Results for crystals of space group Cm that contain arsenic: bulk modulus, Poisson's ratio and estimated Vickers hardness

Listed below are 10 crystals of space group Cm that contain arsenic with their bulk modulus, Poisson's ratio and estimated Vickers hardness, as obtained from PET-MAD-S 1.6 calculations in UPET 0.3.1.

```
crystal       bulk modulus (GPa)  Poisson's ratio  estimated Vickers hardness (GPa)
Ga4SbAsP2                   64.9            0.241                              6.13
Al4As3P                     70.4            0.253                              6.29
Ga6Sb4AsP                   54.9            0.238                              5.26
Al4InSb2As3                 57.4            0.269                              4.72
B4SbAsP2                   140.7            0.166                             18.24
In4SbAsP2                   55.7            0.304                              3.79
Al6As5P                     69.6            0.253                              6.20
Al3In2Sb2As3                55.6            0.282                              4.29
Al4SbAsP2                   66.7            0.260                              5.75
Ga6Sb3As2P                  57.4            0.243                              5.38
```

- A tendency is seen for the Poisson's ratio to be lower where the estimated Vickers hardness is higher.
- One deviation is found for Al4As3P and Ga6Sb4AsP. The estimated Vickers hardness is 6.29 GPa for Al4As3P and 5.26 GPa for Ga6Sb4AsP, while the Poisson's ratio is 0.253 and 0.238, so the Poisson's ratio of Al4As3P is higher despite its higher estimated Vickers hardness.
- Averaged over the 3 crystals that contain indium, the Poisson's ratio is 0.285. For the other crystals the average is 0.236.
- Of all entries, In4SbAsP2 has the highest Poisson's ratio, at 0.304, and B4SbAsP2 the lowest, at 0.166.
- For the series B4SbAsP2 0.166, Al4SbAsP2 0.260, Ga4SbAsP2 0.241, In4SbAsP2 0.304, where only one element changes down its group, the Poisson's ratio is not found to vary monotonically.